Calculated volume per atom and density for crystals that contain scandium

With MACE-MPA-0 in MACE 0.3.16, we calculate the volume per atom and density of 10 crystals that contain scandium and list them below. The formula fixes the mean atomic mass, so no calculation enters it. We cannot tell from such calculations whether every crystal here can be made. A few of them exist only on paper.

\begin{tabular}{lrrr}
\hline
crystal & volume per atom (Å³) & density (g/cm³) & mean atomic mass (u) \\
\hline
ScB4N5 (R3m) & 7.4 & 3.54 & 16 \\
ScNbSiGeO8 (I-4m2) & 11.3 & 4.50 & 31 \\
Sc2AlGa3N6 (Pm) & 10.2 & 5.56 & 34 \\
CuScO2 (P4/mmm) & 10.6 & 5.49 & 35 \\
ScAlCdO4 (R3m) & 12.1 & 4.85 & 35 \\
ScGaN2 (P-3m1) & 10.6 & 5.60 & 36 \\
Sc2InN3 (Immm) & 11.9 & 5.74 & 41 \\
K2ScTa2O8 (P4/mmm) & 15.7 & 4.99 & 47 \\
RbScTa2O6 (I-42m) & 12.6 & 7.73 & 59 \\
ScZnTlC2 (P-4m2) & 16.4 & 6.87 & 68 \\
\hline
\end{tabular}

- Crystals with a larger volume per atom mostly have a higher mean atomic mass as well.
- Compare ScNbSiGeO8 and CuScO2. The volume per atom of ScNbSiGeO8 is larger, 11.3 Å³ against 10.6 Å³, but its mean atomic mass is lower: 31 u against 35 u.
- Splitting the table, we find a mean volume per atom of 10.0 Å³ among the 4 crystals that contain nitrogen and 13.1 Å³ among the remaining ones.
- Of all entries, ScZnTlC2 shows the largest volume per atom (16.4 Å³), while ScB4N5 shows the smallest volume per atom (7.4 Å³).